**Table of mean nearest-neighbour distance and density for crystals that contain silicon**

This table gives mean nearest-neighbour distance and density for 12 crystals that contain silicon. They were computed in VASP at the PBEsol level. Mean atomic masses come from the formulas, not from the calculations.

\begin{tabular}{lrrrr}
\hline
crystal & structure & mean nearest-neighbour distance (Å) & density (g/cm³) & mean atomic mass (u) \\
\hline
ZrSi2GeO8 & Cm & 1.811 & 4.587 & 29.00 \\
Co2NiSi6 & Cmmm & 2.298 & 5.056 & 38.34 \\
NbAlSiC & R3m & 2.242 & 5.076 & 40.00 \\
Ti2V2Si3Ge & Pmm2 & 2.500 & 5.362 & 44.31 \\
V5Si3 & P6\_3/mcm & 2.427 & 5.466 & 42.37 \\
CoPd2Si6 & P-3m1 & 2.360 & 5.583 & 48.92 \\
HfV3Si8 & Amm2 & 2.460 & 5.682 & 46.33 \\
Nb3Si5Ge4C4 & Pm & 2.120 & 5.735 & 47.36 \\
Fe4Si3Ge & R3 & 2.283 & 7.158 & 47.53 \\
W2Si3C5 & I-4m2 & 1.924 & 7.485 & 51.20 \\
Ni4SiGe & P-6m2 & 2.324 & 8.415 & 55.91 \\
NiPtSiGe & P2\_1 & 2.399 & 10.649 & 88.62 \\
\hline
\end{tabular}

The density is highest for NiPtSiGe (10.649 g/cm³) and lowest for ZrSi2GeO8 (4.587 g/cm³). Where the mean atomic mass is higher, the density is mostly higher too.

Compare CoPd2Si6 and Nb3Si5Ge4C4: the mean atomic mass is 48.92 u for CoPd2Si6 and 47.36 u for Nb3Si5Ge4C4, while the density is 5.583 g/cm³ and 5.735 g/cm³. So the crystal with the higher mean atomic mass here has the lower density. The mean density is 8.040 g/cm³ for the 3 crystals that contain nickel and 5.793 g/cm³ for the others.